The table lists the volume per atom and density of 20 crystals of space group P6_3/mmc, calculated with PBE+D3(BJ) in VASP 6.6.1. The formula alone fixes the mean atomic mass, so this column does not depend on the calculations.

```
crystal	mean atomic mass (u)	volume per atom (Å³)	density (g/cm³)
AuHg3	199.7	21.6	15.38
BiTe	168.3	40.4	6.91
SbTe	124.7	37.5	5.52
ZrTe2	115.5	29.5	6.50
HfSe2	112.1	24.2	7.70
HgBiO2	110.4	19.7	9.32
Ag	107.9	16.9	10.62
BaAgAs	106.7	27.0	6.57
CsCdBr3	97.0	34.7	4.65
SrAgAs	90.1	24.2	6.19
RuSe2	86.3	19.6	7.31
Mg2SbTe2	85.1	27.2	5.20
ZnSe2	74.4	20.2	6.11
Mg3Au	67.5	18.3	6.11
SnC	65.4	22.2	4.88
SiSe2	62.0	19.7	5.22
MoO2	42.6	11.4	6.21
CuO	39.8	12.6	5.24
NaS2	29.0	18.6	2.59
Al	27.0	15.8	2.83
```

The smallest volume per atom belongs to MoO2 (11.4 Å³), the largest volume per atom to BiTe (40.4 Å³). In most cases, a crystal with a higher mean atomic mass also shows a larger volume per atom. Compare Ag with SnC: the mean atomic mass is 107.9 u for Ag and 65.4 u for SnC, while the volume per atom is 16.9 Å³ and 22.2 Å³. So the crystal with the higher mean atomic mass here has the smaller volume per atom. If we average over the 4 crystals that contain tellurium, we obtain a volume per atom of 33.6 Å³. The remaining crystals give 20.4 Å³.